# Calculated electron affinity, ionisation energy and mean nearest-neighbour distance for films with (100) faces

This table contains calculated values of the electron affinity, ionisation energy and mean nearest-neighbour distance for 12 films with (100) faces. The calculations were made with PBEsol in the unnamed code.

\begin{tabular}{lrrrrr}
\hline
crystal & crystal structure & film & electron affinity (eV) & ionisation energy (eV) & mean nearest-neighbour distance (Å) \\
\hline
ZrTiO4(100) & I-4m2 & 3.9 Å & 3.6 & 7.20 & 1.8947 \\
ZrHf3O8(100) & Cmmm & 6.8 Å & 3.5 & 7.47 & 1.9851 \\
Cu2GeS3(100) & Imm2 & 7.5 Å & 5.0 & 5.17 & 2.2087 \\
AlGa2N3(100) & Imm2 & 7.9 Å & 3.9 & 5.70 & 1.8678 \\
SrHfO3(100) & Pnma & 11.6 Å & 2.1 & 5.89 & 2.1005 \\
Ba2MgAs2(100) & Cmc2\_1 & 9.1 Å & 2.7 & 3.29 & 2.8344 \\
ThSbTe(100) & P4/nmm & 8.8 Å & 3.9 & 4.23 & 3.1143 \\
PaSb2(100) & – & 9 Å, Sb at the surface & 4.3 & 4.35 & 3.0129 \\
Sr2GaSbO6(100) & I4/m & 11.0 Å & 5.0 & 6.06 & 2.0335 \\
Ba2SrS3(100) & – & 11 Å, Ba at the surface & 2.1 & 3.79 & 2.9768 \\
Y2O3(100) & C2/m & 11.3 Å & 1.6 & 5.20 & 2.2105 \\
MgZn2Te3(100) & – & 11 Å, Te at the surface & 3.4 & 5.37 & 2.6237 \\
\hline
\end{tabular}

A tendency is seen for the ionisation energy to be lower in crystals whose mean nearest-neighbour distance is larger. This does not hold for ZrHf3O8(100) and AlGa2N3(100). The mean nearest-neighbour distance of ZrHf3O8(100) is larger, 1.9851 Å against 1.8678 Å, while its ionisation energy is higher, 7.47 eV against 5.70 eV. ThSbTe(100) is also an exception. Although a larger mean nearest-neighbour distance is recorded for ThSbTe(100) than for Ba2MgAs2(100) (3.1143 Å vs. 2.8344 Å), a higher ionisation energy is obtained for it (4.23 eV vs. 3.29 eV). A mean nearest-neighbour distance of 3.1143 Å is calculated for ThSbTe(100), the largest value in the table. The smallest, 1.8678 Å, belongs to AlGa2N3(100).